The formation energy, degree of spin polarisation near the Fermi level, maximum atomic spin moment and volume per atom of crystals that contain aluminium from calculation

The table lists the formation energy, degree of spin polarisation near the Fermi level, maximum atomic spin moment and volume per atom of 6 crystals that contain aluminium. All values were calculated with PBEsol in VASP.

<table>
<tr><th>crystal</th><th>structure</th><th>formation energy (eV/atom)</th><th>degree of spin polarisation (%)</th><th>max. spin moment of an atom (μB)</th><th>volume per atom (Å³)</th></tr>
<tr><td>TiNbAl3Co</td><td>Amm2</td><td>-0.34</td><td>9</td><td>0.6</td><td>14.6</td></tr>
<tr><td>Al7Co</td><td>P-6m2</td><td>-0.06</td><td>10</td><td>0.4</td><td>15.2</td></tr>
<tr><td>MnAl2Ru</td><td>P4/mmm</td><td>-0.44</td><td>50</td><td>2.3</td><td>13.0</td></tr>
<tr><td>La2MnAlO6</td><td>C2/m</td><td>-3.05</td><td>100</td><td>3.5</td><td>11.3</td></tr>
<tr><td>VAlO3</td><td>R32</td><td>-2.69</td><td>100</td><td>1.8</td><td>9.2</td></tr>
<tr><td>NdAlO3</td><td>cubic perovskite</td><td>-3.34</td><td>100</td><td>2.9</td><td>10.3</td></tr>
</table>

- Crystals with a higher formation energy mostly have a smaller maximum atomic spin moment.
- Compare MnAl2Ru with VAlO3. MnAl2Ru has the higher formation energy of the two, -0.44 eV/atom against -2.69 eV/atom. Its maximum atomic spin moment is still larger, 2.3 μB against 1.8 μB. This pair is an exception.
- Split the table into the 3 crystals that contain oxygen and the others. The mean formation energy is -3.03 eV/atom in the first group. It is -0.28 eV/atom in the second.
- No crystal in the table exceeds the formation energy of Al7Co, which is -0.06 eV/atom. None falls below that of NdAlO3, which is -3.34 eV/atom.